**Minimum direct gaps in a set of crystals of space group R32**

Using GPAW with GLLB-SC, the minimum direct gaps of 13 crystals of space group R32 were calculated, and they are listed in the following table. Before these calculations, the structures were relaxed with a different method, PBEsol. The mean atomic mass was not calculated with the method above. It follows from the chemical formula.

| crystal | minimum direct gap (eV) | mean atomic mass (u) |
|---|---|---|
| RbBe2BO3F2 | 10.96 | 22.3 |
| ScAlO3 | 7.82 | 24.0 |
| CsBe2BO3F2 | 10.88 | 27.5 |
| YScAl2O6 | 7.04 | 28.4 |
| BaZrAl2O6 | 5.64 | 37.9 |
| AlInO3 | 5.16 | 38.0 |
| MgSnO3 | 4.82 | 38.2 |
| LiNb2AgO6 | 3.49 | 39.7 |
| GaInO3 | 3.66 | 46.5 |
| BaHfAl2O6 | 5.78 | 46.6 |
| HfAl2PbO6 | 4.73 | 53.6 |
| RbLiTa2O6 | 4.66 | 55.0 |
| GaInS3 | 1.62 | 56.1 |

The mean atomic mass and the minimum direct gap tend to move in opposite directions: a higher mean atomic mass usually goes with a smaller minimum direct gap. An exception is BaHfAl2O6, whose mean atomic mass of 46.6 u is higher than that of MgSnO3 (38.2 u), while its minimum direct gap, 5.78 eV, is larger than that of MgSnO3, 4.82 eV.

The comparison of HfAl2PbO6 and LiNb2AgO6 gives one more exception. For HfAl2PbO6, the mean atomic mass is 53.6 u and the minimum direct gap is 4.73 eV, while for LiNb2AgO6 they are 39.7 u and 3.49 eV, so here the higher mean atomic mass comes with a minimum direct gap that is larger. For the 3 crystals that contain indium, the mean minimum direct gap comes to 3.48 eV. The remaining crystals have a mean of 6.58 eV. The minimum direct gap ranges from 1.62 eV for GaInS3 to 10.96 eV for RbBe2BO3F2.